### Point defects in crystals that contain manganese: maximum atomic spin moment and density of states near the Fermi level

For 11 point defects in crystals that contain manganese we have calculated the maximum atomic spin moment and density of states near the Fermi level with PBE, using VASP, and the results are collected in the following table. The crystal structures used here had been relaxed beforehand with PBEsol.

```
crystal    crystal structure                        defect  max. spin moment of an atom (μB)  DOS within 0.4 eV of the Fermi level (states/eV per atom)
TaMn2               P6_3/mmc    Mg-doped, cell of 36 atoms                               0.9                                                       1.29
Mn3Sn               P6_3/mmc    Sb-doped, cell of 24 atoms                               1.7                                                       0.98
MnO2                  rutile  Mn vacancy, cell of 23 atoms                               2.3                                                       0.47
MnB2                  P6/mmm    Zr-doped, cell of 24 atoms                               2.3                                                       0.33
MnFe2Co                 P4mm                        25% Ti                               2.6                                                       0.80
MnAlNi2              Heusler                        25% Cr                               3.2                                                       0.78
MnTe2                   Pa-3    Bi-doped, cell of 24 atoms                               3.3                                                       0.79
MnInNi2              Heusler  In vacancy, cell of 31 atoms                               3.6                                                       0.70
MnInO3              P6_3/mmc                      12.5% Sn                               3.8                                                       0.17
MnTe               NiAs type    Cd-doped, cell of 36 atoms                               3.9                                                       0.41
LiMg6MnO8             P4/mmm    Cl-doped, cell of 32 atoms                               4.0                                                       0.07
```

We can see a general tendency here: where the density of states near the Fermi level is higher, the maximum atomic spin moment is mostly smaller. Bi-doped MnTe2 is one case that doesn't fit. Its density of states near the Fermi level of 0.79 states/eV per atom is higher than the 0.33 states/eV per atom of Zr-doped MnB2. Its maximum atomic spin moment of 3.3 μB is larger than the 2.3 μB of Zr-doped MnB2. The maximum atomic spin moment ranges from 0.9 μB for Mg-doped TaMn2 up to 4.0 μB for Cl-doped LiMg6MnO8.